# Calculated band gap and surface energy of films with (11-20) faces

The 14 films with (11-20) faces in the table were treated with PBE in VASP, and their band gap and surface energy are given as calculated.

\begin{tabular}{lrrrr}
\hline
crystal & crystal structure & film & band gap (eV) & surface energy (J/m²) \\
\hline
TiVC2(11-20) & R-3m & 4.5 Å & 0.00 & 3.394 \\
SiC(11-20) & P3m1 & 7.7 Å & 0.00 & 2.580 \\
ZrTi3N4(11-20) & R-3m & 7.7 Å & 0.00 & 2.540 \\
MoN(11-20) & P6\_3/mmc & 5.7 Å & 0.00 & 2.199 \\
Ti2O(11-20) & CdI2 type & 7.4 Å & 0.00 & 2.127 \\
TiAlCu(11-20) & P3m1 & 6.9 Å & 0.00 & 1.395 \\
AuPd(11-20) & R-3m & 10.1 Å & 0.00 & 1.247 \\
VTlC2(11-20) & R3m & 5.2 Å & 0.17 & 1.179 \\
Li2NbSbO6(11-20) & R-3 & 7.8 Å & 2.01 & 1.155 \\
SiPbC2(11-20) & P6\_3mc & 5.1 Å & 0.29 & 0.781 \\
PrCuO2(11-20) & R-3m & 3.7 Å & 0.00 & 0.578 \\
Al3GaSb4(11-20) & R3m & 8.8 Å & 0.75 & 0.505 \\
Ga2SiTe(11-20) & P3m1 & 6.2 Å & 0.55 & 0.477 \\
Zn3Cd2Te2S3(11-20) & R3m & 8.4 Å & 1.49 & 0.120 \\
\hline
\end{tabular}

At the top of the surface energy scale stands TiVC2(11-20) with 3.394 J/m², at the bottom Zn3Cd2Te2S3(11-20) with 0.120 J/m². Crystals with a larger band gap tend to have a lower surface energy. VTlC2(11-20) is an exception: its band gap is larger than that of PrCuO2(11-20) (0.17 eV against 0.00 eV), yet its surface energy is higher (1.179 J/m² against 0.578 J/m²). The same irregularity appears for Li2NbSbO6(11-20) relative to Ga2SiTe(11-20): a larger band gap of 2.01 eV, compared with 0.55 eV, goes with a higher surface energy of 1.155 J/m², compared with 0.477 J/m². Of the crystals listed, 4 contain titanium. Their surface energy averages 2.364 J/m², that of the others 1.082 J/m².